## Films with (11-20) faces, with band gap, electron affinity and ionisation energy

This table holds calculated band gap, electron affinity and ionisation energy for 10 films with (11-20) faces. The method is HSE06@PBE, and the program is GPAW. Before these calculations, the structures had been relaxed with PBE.

```
crystal           crystal structure                    film  band gap (eV)  electron affinity (eV)  ionisation energy (eV)
AlGaIn2P4(11-20)               P3m1                  10.1 Å           2.17                   3.632                    5.80
Cs2IF(11-20)                   R-3m                   4.8 Å           4.46                   1.350                    5.81
AlIn2AsP2(11-20)               P3m1                  10.4 Å           1.72                   3.958                    5.68
Cd3Te2Se(11-20)                P3m1                   4.6 Å           2.59                   3.410                    6.00
K2PdC2(11-20)                 P-3m1                   7.8 Å           1.88                   1.980                    3.86
Cd2SeS(11-20)                     –  8 Å, Se at the surface           2.58                   4.027                    6.60
ZnSiN2(11-20)                   R3m                   4.6 Å           2.29                   4.257                    6.55
CdTe(11-20)                wurtzite                   7.0 Å           2.41                   3.519                    5.93
SiGe(11-20)                wurtzite        11.9 Å, H-capped           1.74                   3.115                    4.85
ZnCdHgS3(11-20)                P3m1                   6.1 Å           2.46                   4.095                    6.55
```

The ionisation energy ranges from 3.86 eV for K2PdC2(11-20) up to 6.60 eV for Cd2SeS(11-20). Crystals with a larger electron affinity mostly have a higher ionisation energy too. AlIn2AsP2(11-20) and Cd3Te2Se(11-20) go against this. AlIn2AsP2(11-20) has the larger electron affinity, 3.958 eV to 3.410 eV, while its ionisation energy of 5.68 eV is lower than the 6.00 eV of Cd3Te2Se(11-20). The same thing happens with SiGe(11-20) and Cs2IF(11-20). The electron affinity of SiGe(11-20) is larger (3.115 eV against 1.350 eV), but its ionisation energy, 4.85 eV, is lower than that of Cs2IF(11-20), which is 5.81 eV. Split the table: 4 crystals contain cadmium. Their mean ionisation energy is 6.27 eV, against 5.42 eV for the rest.